Volume per atom and density for a set of elemental crystals

Calculations with PBE in the unnamed plane-wave code were carried out for 13 elemental crystals, and the resulting volume per atom and density are tabulated below.

| crystal | structure | volume per atom (Å³) | density (g/cm³) |
|---|---|---|---|
| K | Pm-3m | 80.1 | 0.81 |
| Co | P6_3/mmc | 10.7 | 9.13 |
| Si | Ibca | 18.5 | 2.53 |
| Lu | P6_3/mmc | 29.0 | 10.03 |
| Mg | Fmmm | 23.0 | 1.76 |
| Na | Pmm2 | 37.5 | 1.02 |
| K | Imma | 78.5 | 0.83 |
| Ir | P4/mmm | 17.0 | 18.75 |
| Ge | P6_122 | 23.5 | 5.12 |
| Si | C2/c | 15.9 | 2.94 |
| Ag | bcc | 18.0 | 9.96 |
| Na | P2_1/c | 36.7 | 1.04 |
| Zn | R-3m | 15.5 | 6.99 |

As a rule, though not without exceptions, the density is lower for those crystals whose volume per atom is larger. Exceptions do occur. For Lu, a volume per atom of 29.0 Å³ is found together with a density of 10.03 g/cm³, and for Si (C2/c), a volume per atom of 15.9 Å³ together with a density of 2.94 g/cm³. Thus Lu has the larger volume per atom, but its density is higher. Although Lu has the larger volume per atom, it is the denser of the two. This is explained by the mean atomic mass: 175 u for Lu against 28 u for Si (C2/c). Since density is mean atomic mass divided by volume per atom, the heavier atoms more than make up for the larger volume. The same is observed for Ir relative to Co: with 17.0 Å³ against 10.7 Å³, the volume per atom of Ir is larger, and yet its density is higher, at 18.75 g/cm³ compared with 9.13 g/cm³. It may be asked why Ir is denser than Co despite its larger volume per atom. The answer lies in the mean atomic mass, which is 192 u for Ir and 59 u for Co. Density being mass per volume, the heavier atoms decide the comparison. The volume per atom ranges from 10.7 Å³ for Co to 80.1 Å³ for K (Pm-3m).